**Table of defect formation energy, gap between filled and empty levels and outward shift of the neighbours for point defects in crystals that contain molybdenum**

Below are 6 point defects in crystals that contain molybdenum with their defect formation energy, gap between filled and empty levels and outward shift of the neighbours. All values were calculated with PBE+D3(BJ) using VASP.

```
crystal     crystal structure                                                                  defect  defect formation energy (eV)  gap between filled and empty levels (eV)  mean outward shift of neighbours (Å)
WMo3Se8                  Pmm2                        W-on-Mo antisite (site 1 of 3), cell of 24 atoms                          0.36                                     0.761                                 0.003
W2Mo2TeSe7                 Pm                       Te-on-Se antisite (site 6 of 7), cell of 24 atoms                          0.81                                     0.684                                 0.043
MoS2                 P6_3/mmc  S vacancy, +0.75% biaxial strain in the (0001) plane, cell of 23 atoms                          1.89                                     0.162                                −0.024
Mo4Se3S5                 P3m1                              Se vacancy (site 3 of 3), cell of 35 atoms                          2.74                                     0.177                                −0.031
WMoSeS3                  P3m1                               S vacancy (site 2 of 6), cell of 35 atoms                          3.47                                     0.473                                −0.048
WMo3Se2S6                P3m1                              Mo vacancy (site 3 of 3), cell of 35 atoms                          5.72                                     0.000                                −0.028
```

The largest gap between filled and empty levels in the table belongs to the W-on-Mo antisite in WMo3Se8, at 0.761 eV, and the smallest gap between filled and empty levels belongs to the Mo vacancy in WMo3Se2S6, at 0.000 eV. In most cases, the crystals with a larger gap between filled and empty levels show a lower defect formation energy. Compare the S vacancy in WMoSeS3 with the S vacancy in MoS2. Although the gap between filled and empty levels of the S vacancy in WMoSeS3 is larger (0.473 eV against 0.162 eV), its defect formation energy is higher, at 3.47 eV against 1.89 eV.

All defects here are neutral. Their energies refer to atoms exchanged with the pure elements.